**Elastic constant C33, band gap and mean nearest-neighbour distance for a set of crystals of space group I-4m2**

All entries are calculated values: the elastic constant C33, band gap and mean nearest-neighbour distance of 9 crystals of space group I-4m2, computed with LDA using CP2K.

| crystal | C33 (GPa) | band gap (eV) | mean nearest-neighbour distance (Å) |
|---|---|---|---|
| B3PN2 | 590 | 1.248 | 1.6587 |
| Si2PbC3 | 305 | 1.151 | 1.9425 |
| AlB2AsP2 | 257 | 0.507 | 2.0658 |
| Al2BAs2P | 174 | 0.714 | 2.2394 |
| AlGa2P3 | 139 | 1.466 | 2.3426 |
| Al2GaAs2P | 119 | 1.361 | 2.3988 |
| GaIn2AsP2 | 106 | 0.335 | 2.4669 |
| Al2InAs3 | 100 | 1.078 | 2.4713 |
| In2CuAsSe2 | 84 | 0.000 | 2.4942 |

The elastic constant C33 ranges from 84 GPa for In2CuAsSe2 to 590 GPa for B3PN2. In this table, reading the crystals in order of elastic constant C33 from one end gives their order of mean nearest-neighbour distance from the other end, in every position. The 6 crystals that contain arsenic have a mean elastic constant C33 of 140 GPa, compared with 345 GPa for the others.